Crystals of space group Fmm2: band gaps

The table below gives calculated band gaps for 9 crystals of space group Fmm2, obtained with HSE06 as implemented in VASP. The crystal structures had been relaxed beforehand with PBE, not with the method used for these calculations. Mean atomic masses are included for reference and are derived from the formulae, not from the calculations.

| crystal | mean atomic mass (u) | band gap (eV) |
|---|---|---|
| Cs2Ag2I3Cl3 | 97 | 0.47 |
| K2Au2I3Br3 | 109 | 0.91 |
| K2Au2I3F3 | 91 | 0.78 |
| Cs2SnI3Cl3 | 97 | 1.70 |
| K2Au2I3Cl3 | 96 | 0.89 |
| ZnAl2P2I2 | 62 | 2.01 |
| Zn2Cd2Te3Se | 102 | 1.51 |
| Cu2PbP2Cl2 | 67 | 0.00 |
| Cs2AgAuI3Cl3 | 106 | 1.58 |

The values of band gap span from 0.00 eV (Cu2PbP2Cl2) up to 2.01 eV (ZnAl2P2I2). No consistent link between mean atomic mass and band gap is apparent in these data.